For 7 crystals of space group Pmn2_1 that contain hydrogen, the minimum direct gap, lattice parameter a and lattice parameter b were calculated with r2SCAN using the unnamed plane-wave code, and the results are collected in the table below.

\begin{tabular}{lrrr}
\hline
crystal & minimum direct gap (eV) & a (Å) & b (Å) \\
\hline
CaPbH4 & 1.76 & 3.6251 & 5.96 \\
InHO2 & 2.54 & 3.2939 & 4.60 \\
BaCaH4 & 3.58 & 3.9044 & 6.43 \\
GaHO2 & 4.10 & 2.9582 & 4.35 \\
SrCaH4 & 4.24 & 3.7107 & 6.13 \\
YHO2 & 5.59 & 3.4959 & 4.86 \\
AlHO2 & 6.87 & 2.8325 & 4.22 \\
\hline
\end{tabular}

Ordering the crystals by lattice parameter a gives exactly the same sequence as ordering them by lattice parameter b, without exception. In terms of lattice parameter a, the extremes are BaCaH4 (3.9044 Å) and AlHO2 (2.8325 Å).